Calculated formation energy and band gap of crystals of 5 elements

The following data cover 11 crystals of 5 elements. Their formation energy and band gap were calculated with PBE, using CP2K. Mean atomic masses are taken from the formulae and do not come from the calculations.

| crystal | structure | mean atomic mass (u) | formation energy (eV/atom) | band gap (eV) |
|---|---|---|---|---|
| GaIn5SbAs4P | Pm | 91.4 | -0.1878 | 0.000 |
| Al3Ga3CoNiPt2 | Pm | 79.8 | -0.5873 | 0.000 |
| ZrHf2TaNbN5 | Imm2 | 79.2 | -1.5424 | 0.000 |
| HfTiTaNbN4 | P2 | 69.5 | -1.4639 | 0.000 |
| Ti2WMoCN | Imm2 | 66.9 | -0.6249 | 0.000 |
| TaInBiSbO8 | Cm | 62.9 | -1.6716 | 1.790 |
| HfTiW2N4O4 | Cm | 59.5 | -1.7159 | 1.119 |
| HfSiGePbO8 | P2 | 51.2 | -1.9702 | 1.130 |
| LiTaNbAgO6 | C2 | 48.5 | -2.2684 | 2.372 |
| YTaSiGeO8 | I-4m2 | 41.5 | -2.6172 | 3.314 |
| Zn2Al2GaInO8 | Cm | 35.5 | -2.0187 | 1.774 |

The highest formation energy in the table belongs to GaIn5SbAs4P, at -0.1878 eV/atom, and the lowest to YTaSiGeO8, at -2.6172 eV/atom. Crystals with a higher formation energy tend to have a higher mean atomic mass as well. One departure from the tendency involves Ti2WMoCN and ZrHf2TaNbN5. Although Ti2WMoCN has the higher formation energy of the two, at -0.6249 eV/atom against -1.5424 eV/atom, its mean atomic mass of 66.9 u is lower than the 79.2 u of ZrHf2TaNbN5. Averaged over the 6 crystals that contain oxygen, the formation energy is -2.0437 eV/atom. For the others the mean is -0.8813 eV/atom.